### Computed density, mean nearest-neighbour distance and net spin moment per atom, crystals that contain phosphorus

For 15 crystals that contain phosphorus, the table shows density, mean nearest-neighbour distance and net spin moment per atom. These are results of r2SCAN calculations run in VASP.

```
crystal         structure  density (g/cm³)  mean nearest-neighbour distance (Å)  net moment per atom (μB)
GdP             rock salt             6.60                               2.8709                      3.50
DyP             rock salt             7.06                               2.8340                      2.49
TmP             rock salt             7.51                               2.8067                      0.91
ErP             rock salt             7.48                               2.8022                      1.49
GdPd2P2            I4/mmm             8.63                               2.4842                      1.40
MgCoPI               Pmm2             3.88                               2.4314                      0.61
MnP             NiAs type             5.09                               2.4124                      1.47
Ba2VPN4              P4mm             5.66                               2.0573                      0.13
Na6Mn2AsPC2O14         Pm             3.19                               1.7161                      0.38
Na3MnPCO7          P2_1/m             3.03                               1.6846                      0.38
LiVPO5               C2/m             2.68                               1.6387                      0.12
LiVPO5               Pnma             3.37                               1.6258                      0.12
FePO4              P3_121             3.03                               1.5866                      0.83
FePO4              P6_422             2.62                               1.5798                      0.83
MoPO5                P4/n             4.21                               1.5729                      0.14
```

- DyP and TmP have nearly the same mean nearest-neighbour distance (2.8340 Å and 2.8067 Å) but clearly different net spin moment per atom: 2.49 μB against 0.91 μB.
- On the whole, the net spin moment per atom is larger where the mean nearest-neighbour distance is larger.
- One exception: Ba2VPN4 has a larger mean nearest-neighbour distance than FePO4 (P6_422), 2.0573 Å against 1.5798 Å, but a smaller net spin moment per atom, 0.13 μB against 0.83 μB.
- Among the crystals, the 7 that contain oxygen average 0.40 μB in net spin moment per atom. The others average 1.50 μB.